Table of lattice parameter a and band gap: crystals of space group Pmm2 that contain chlorine

This table holds lattice parameter a and band gap of 10 crystals of space group Pmm2 that contain chlorine. Each value is a PBEsol result from the unnamed code.

```
crystal         a (Å)  band gap (eV)
NaLiAg2Cl4      3.856            1.9
CaTiAsCl        4.373            0.0
Cs2Cd2Br3Cl3    5.348            1.0
Cs2Ca2Br3Cl3    5.509            4.6
Rb2Pb2IBr2Cl3   5.561            1.6
CsRbPb2IBr2Cl3  5.563            1.6
Cs2Pb2IBr2Cl3   5.576            1.5
Cs2Sn2Br3Cl3    5.641            0.4
Cs2Pb2Br3Cl3    5.745            1.7
Cs2Ba2Br3Cl3    5.965            4.2
```

The band gap ranges from 0.0 eV for CaTiAsCl to 4.6 eV for Cs2Ca2Br3Cl3. In this table, lattice parameter a and band gap show no clear relation.